Computed density of states near the Fermi level and Fermi velocity for crystals that contain cadmium

Listed here are density of states near the Fermi level and Fermi velocity for 8 crystals that contain cadmium. The values were obtained from calculations with r2SCAN in VASP. The geometries used here were obtained from an earlier relaxation with PBE. The mean atomic mass is derived from the chemical formula rather than from the calculations.

<table>
<tr><th>crystal</th><th>structure</th><th>mean atomic mass (u)</th><th>DOS within 0.2 eV of the Fermi level (states/eV per atom)</th><th>mean Fermi velocity (×10⁵ m/s)</th></tr>
<tr><td>ZnCd2</td><td>I4/mmm</td><td>97</td><td>0.34</td><td>13.452</td></tr>
<tr><td>ZnCdTe2</td><td>R-3m</td><td>108</td><td>0.39</td><td>5.157</td></tr>
<tr><td>Hf2Cd</td><td>I4/mmm</td><td>156</td><td>0.61</td><td>3.419</td></tr>
<tr><td>La2GaCd</td><td>Amm2</td><td>115</td><td>0.89</td><td>2.598</td></tr>
<tr><td>CdFeCo2</td><td>Heusler</td><td>72</td><td>0.97</td><td>3.115</td></tr>
<tr><td>La2CdGe</td><td>Amm2</td><td>116</td><td>0.98</td><td>1.999</td></tr>
<tr><td>La2CdSn</td><td>Amm2</td><td>127</td><td>1.16</td><td>1.856</td></tr>
<tr><td>La2CdPb</td><td>Amm2</td><td>149</td><td>1.20</td><td>1.878</td></tr>
</table>

The Fermi velocity ranges from 1.856 ×10⁵ m/s for La2CdSn to 13.452 ×10⁵ m/s for ZnCd2. Crystals with a higher density of states near the Fermi level mostly have a lower Fermi velocity.

An exception is seen for CdFeCo2 and La2GaCd: CdFeCo2 has the higher density of states near the Fermi level of the two (0.97 states/eV per atom against 0.89 states/eV per atom), yet its Fermi velocity is higher (3.115 ×10⁵ m/s against 2.598 ×10⁵ m/s). The 4 crystals that contain lanthanum have a mean Fermi velocity of 2.083 ×10⁵ m/s, against 6.286 ×10⁵ m/s for the remaining crystals.